Below, 11 point defects in crystals that contain cobalt are listed together with their distance to the site's neighbours and density of states near the Fermi level. All values were computed in the unnamed code with HSE06.

| crystal | crystal structure | defect | mean distance to neighbours (Å) | DOS within 0.4 eV of the Fermi level (states/eV per atom) |
|---|---|---|---|---|
| CoPtO2 | R-3m | 25% Ag | 2.086 | 0.1 |
| Co | fcc | 12.5% Hf | 2.628 | 0.2 |
| ZrCo2Si2 | I4/mmm | Bi-doped, cell of 25 atoms | 2.990 | 0.3 |
| CoSn2 | I4/mcm | Fe-doped, cell of 24 atoms | 2.692 | 0.3 |
| TiCoSi | P-62m | Ni-doped, cell of 27 atoms | 2.617 | 0.3 |
| CoSi2 | fluorite | 25% Cd | 2.521 | 0.4 |
| TaCo3 | Cu3Au type | 12.5% W | 2.504 | 0.4 |
| Co3Si | P6_3/mmc | Ge-doped, cell of 24 atoms | 2.447 | 0.5 |
| Ti4Co7Ge6 | Im-3m | 8.33% Sb | 2.473 | 0.5 |
| V3Co | Pm-3n | W-doped, cell of 32 atoms | 2.694 | 0.6 |
| Zr6In2Co | P-62m | Ta-doped, cell of 27 atoms | 3.177 | 0.8 |

Within this set, the density of states near the Fermi level gives no useful indication of the distance to the site's neighbours. The largest distance to the site's neighbours in the table belongs to Ta-doped Zr6In2Co (3.177 Å), the smallest distance to the site's neighbours to CoPtO2 with 25% Ag (2.086 Å).